Computed surface energy and electron affinity, films that contain fluorine

I used Quantum ESPRESSO 7.5 with PBEsol to calculate the surface energy and electron affinity of the 8 films that contain fluorine in this table.

\begin{tabular}{lrrrr}
\hline
crystal & crystal structure & film & surface energy (J/m²) & electron affinity (eV) \\
\hline
PdF4(100) & I4\_1md & 13.2 Å & 0.645 & 8.73 \\
RhF3(11-20) & R-3c & 9.8 Å & 1.225 & 6.87 \\
LiVF4(110) & I4\_1/a & 5.1 Å & 0.277 & 5.10 \\
KGaF4(100) & I-4m2 & 3.7 Å & 0.170 & 3.44 \\
BaCdAsF(100) & P4/nmm & 10.9 Å & 0.676 & 2.76 \\
PbF2(010) & Pnma & 9.6 Å & 0.346 & 1.92 \\
Cs2SiF6(110) & Fm-3m & 6.3 Å & 0.152 & 1.37 \\
LiF(110) & rock salt & 15.6 Å & 0.834 & 1.02 \\
\hline
\end{tabular}

Set side by side, the surface energies and electron affinities of these crystals show no clear pattern. The surface energy ranges from 0.152 J/m² for Cs2SiF6(110) to 1.225 J/m² for RhF3(11-20).